Data: density and mean nearest-neighbour distance of 11 crystals of space group Imm2, each value calculated in SIESTA with LDA.

```
crystal	density (g/cm³)	mean nearest-neighbour distance (Å)
Hg5Te4Se	8.157	2.726
Sc2Al2InN5	5.367	2.098
Al4AsPN2	2.648	2.095
MnZnCdTe3	5.639	2.674
Al4GaN5	3.952	1.882
Ga4AsPN2	4.484	2.097
AlGa2P3	3.586	2.350
B4AsPN2	3.047	1.706
TiTaNbN3	10.085	2.122
AlIn4Sb3P2	5.215	2.637
In2Se3	5.647	2.568
```

In most cases, a crystal whose mean nearest-neighbour distance is larger also has a higher density. An exception: MnZnCdTe3, with a larger mean nearest-neighbour distance than TiTaNbN3 (2.674 Å against 2.122 Å), has a density of 5.639 g/cm³, which is lower than the 10.085 g/cm³ of TiTaNbN3. The density ranges from 2.648 g/cm³ for Al4AsPN2 to 10.085 g/cm³ for TiTaNbN3. The mean nearest-neighbour distance is almost equal for Ga4AsPN2 and TiTaNbN3, at 2.097 Å and 2.122 Å. Their density differs clearly: 4.484 g/cm³ against 10.085 g/cm³. Series with one element going down a group: B4AsPN2 3.047 g/cm³, Al4AsPN2 2.648 g/cm³, Ga4AsPN2 4.484 g/cm³. The density changes direction along it.